Calculated formation energy and volume per atom of crystals of space group Pm-3m

This brief covers 8 crystals of space group Pm-3m. Their formation energy and volume per atom, as listed in the table, were calculated with PBE in VASP. The values of mean atomic mass derive from the composition, not from the calculations.

| crystal | formation energy (eV/atom) | mean atomic mass (u) | volume per atom (Å³) |
|---|---|---|---|
| SnPb3Se4 | -0.525 | 132.0 | 29.55 |
| Sn3PbS4 | -0.423 | 86.4 | 25.55 |
| Fe8Ni3Si5 | -0.278 | 47.7 | 10.65 |
| Mg8Si3Ge | -0.187 | 29.3 | 21.56 |
| HfIn3N4 | -0.069 | 72.4 | 13.09 |
| Ti3AlSi | 0.120 | 39.7 | 19.42 |
| Ir4C | 0.651 | 156.2 | 13.53 |
| B4P3N | 0.897 | 18.8 | 9.12 |

Among the crystals listed, SnPb3Se4 has the largest volume per atom (29.55 Å³) and B4P3N the smallest (9.12 Å³). A higher formation energy is, for the most part, accompanied by a smaller volume per atom. The tendency does not hold for Ti3AlSi and Fe8Ni3Si5. Although Ti3AlSi has a higher formation energy (0.120 eV/atom, against -0.278 eV/atom for Fe8Ni3Si5), its volume per atom of 19.42 Å³ is larger than the 10.65 Å³ of Fe8Ni3Si5.